We calculated the volume per atom and density of 12 crystals of space group F-43m with PBE, using VASP 6.6.1, and collect the results in the table below. The mean atomic mass is determined by the composition and is therefore not an outcome of the calculations.

| crystal | volume per atom (Å³) | density (g/cm³) | mean atomic mass (u) |
|---|---|---|---|
| BaHgI4 | 43.75 | 5.3 | 140.92 |
| Hf2TiTe5 | 54.11 | 4.0 | 130.36 |
| CsAg2 | 29.38 | 6.6 | 116.22 |
| Zr4ZnPd | 20.98 | 7.1 | 89.45 |
| TaBr4F | 48.54 | 3.0 | 86.59 |
| TaWSi4 | 13.60 | 9.7 | 79.52 |
| TaSiO4 | 9.99 | 7.6 | 45.51 |
| NiSbO4 | 10.64 | 6.4 | 40.74 |
| Al4B3Sb | 22.88 | 2.4 | 32.76 |
| TaH5 | 5.14 | 10.0 | 31.00 |
| SiP5 | 15.09 | 3.4 | 30.49 |
| Si5F | 15.07 | 2.9 | 26.57 |

A larger volume per atom is, for most of the crystals, accompanied by a higher mean atomic mass. This trend is not without exceptions. SiP5 has a larger volume per atom than TaSiO4 (15.09 Å³ against 9.99 Å³), yet its mean atomic mass is lower (30.49 u against 45.51 u).

A similar inversion also appears for Al4B3Sb relative to TaWSi4: its volume per atom is larger (22.88 Å³ against 13.60 Å³), while its mean atomic mass of 32.76 u is lower than the value of 79.52 u obtained for TaWSi4. Values of the volume per atom span the interval between 5.14 Å³, found for TaH5, and 54.11 Å³, found for Hf2TiTe5.